Data set: minimum direct gaps of crystals of three elements

We calculate the minimum direct gaps of 14 crystals of three elements with PBE0, running VASP 6.6.1, and collect the results in this table. All structures use geometries that PBE relaxed beforehand. We derive the mean atomic mass from the chemical formula, not from the calculations.

```
crystal   structure  minimum direct gap (eV)  mean atomic mass (u)
CsNbF6          R-3                    8.271                 42.48
RbAsF6          R-3                    8.081                 34.30
Al2SiO5         P-1                    8.050                 20.26
HfSO5          Pnma                    6.523                 41.51
ScHF2        P4/mmm                    5.527                 20.99
Mg2Ge3O8     P6_3mc                    5.126                 30.35
ZrSiO4         Cmmm                    3.795                 30.55
TiSiO4         Cmmm                    3.421                 23.32
YCuS2         I-42d                    3.388                 54.14
Cu2GeO2        C2/c                    3.338                 46.34
Y2MgSe4      spinel                    2.925                 74.00
InCu7O4        P2/m                    2.424                 51.97
ZnSnO2         P3m1                    2.342                 54.02
HgCdTe2       P-4m2                    1.132                142.05
```

In most cases, a crystal whose minimum direct gap is larger has a lower mean atomic mass. CsNbF6 and TiSiO4 run against this tendency: CsNbF6 has the larger minimum direct gap (8.271 eV against 3.421 eV), yet its mean atomic mass is higher (42.48 u against 23.32 u). For the 3 crystals that contain fluorine, the minimum direct gap averages 7.293 eV, compared with 3.860 eV for the rest.